The following table contains calculated values of the density of states near the Fermi level and net spin moment per atom for 7 crystals that contain iron. The calculations were performed in FLEUR MaX-R8.1 with PBEsol. Structural relaxation was carried out in advance with LDA, not with the method used for the values reported here. The mean atomic mass listed in the table is obtained from the formula and not from the calculations.

```
crystal             mean atomic mass (u)  DOS within 0.2 eV of the Fermi level (states/eV per atom)  net moment per atom (μB)
VFeO4 (Cmmm)                        28.5                                                       0.67                      0.25
MnFe2Ni2Pd3 (Pmmm)                  75.4                                                       0.94                      1.31
Fe4N (Pm-3m)                        47.5                                                       1.01                      1.43
Fe4As (Pm-3m)                       59.7                                                       1.14                      1.92
FeCoNi4Pt2 (Pmmm)                   92.5                                                       1.21                      1.03
Fe4P (Pm-3m)                        50.9                                                       1.26                      1.60
MnFe2Ni (P4/mmm)                    56.3                                                       1.72                      0.00
```

The largest net spin moment per atom in the table belongs to Fe4As (1.92 μB). The smallest belongs to MnFe2Ni (0.00 μB). From these data, no systematic connection between mean atomic mass and net spin moment per atom can be identified. Going down the group for the one changing element, the net spin moment per atom increases consistently: Fe4N 1.43 μB, Fe4P 1.60 μB, Fe4As 1.92 μB.